## Point defects in crystals that contain magnesium: defect formation energy and maximum shift of a host atom

7 point defects in crystals that contain magnesium were calculated with PBEsol in GPAW 26.7.0. The table gives their defect formation energy and maximum shift of a host atom.

| crystal | crystal structure | defect | defect formation energy (eV) | max. shift of a host atom (Å) |
|---|---|---|---|---|
| MgCdF4 | Cmmm | F vacancy (4-fold site), +1.5% biaxial strain in the (010) plane, cell of 23 atoms | 5.20 | 0.25 |
| MgZnCd2O4 | P3m1 | Cd-on-Mg antisite, cell of 32 atoms | 3.20 | 0.17 |
| MgZn2 | cubic Laves | Mg vacancy, cell of 23 atoms | 1.13 | 0.15 |
| Mg4TeSeS2 | Cmmm | Se vacancy, cell of 31 atoms | 3.66 | 0.14 |
| MgZn2S3 | I-4m2 | Cu interstitial, cell of 31 atoms | 2.68 | 0.09 |
| MgZnS2 | P-4m2 | He interstitial, +1.5% biaxial strain in the (001) plane, cell of 33 atoms | 0.63 | 0.07 |
| Li3Mg3Hg2 | P-6m2 | Mg-on-Li antisite, cell of 24 atoms | 0.10 | 0.07 |

A higher defect formation energy tends to go with a larger maximum shift of a host atom in this set. Counterexample: the Se vacancy in Mg4TeSeS2, defect formation energy 3.66 eV, maximum shift of a host atom 0.14 Å, against the Cd-on-Mg antisite in MgZnCd2O4, defect formation energy 3.20 eV, maximum shift of a host atom 0.17 Å. The defect formation energy is higher for the Se vacancy in Mg4TeSeS2, the maximum shift of a host atom smaller. Mean maximum shift of a host atom: 0.10 Å for the 3 entries that contain sulfur, 0.16 Å for the rest. The defects are neutral. Their energies are for atoms exchanged with the pure elements.